Collected below are the Grüneisen parameter and shear modulus of 10 crystals that contain cadmium, obtained from PBEsol calculations carried out with VASP 6.6.1.

```
crystal,structure,Grüneisen parameter at 300 K,shear modulus (GPa)
Cd4Te3Se,P-43m,0.501,14
Cd2TeSe,I-42d,0.455,15
Cd4Se3S,P-43m,0.442,16
CdPdF6,R-3,0.545,17
LaCd,CsCl type,1.140,19
Al2CdSe4,I-4,0.599,20
BeCd2Se3,I-4m2,0.649,21
Ca2MgCd3Sb4,Cm,1.331,23
CaCd2P2,P-3m1,1.500,38
ZnCdC2O6,R-3,1.247,44
```

No crystal in the table exceeds ZnCdC2O6 in shear modulus (44 GPa), and none falls below Cd4Te3Se (14 GPa). The table shows a general tendency for the Grüneisen parameter to rise with the shear modulus, even if individual crystals depart from it. Counter to this trend, the shear modulus of Cd4Se3S (16 GPa) is higher than that of Cd4Te3Se (14 GPa), and yet the Grüneisen parameter of Cd4Se3S (0.442) is smaller than that of Cd4Te3Se (0.501).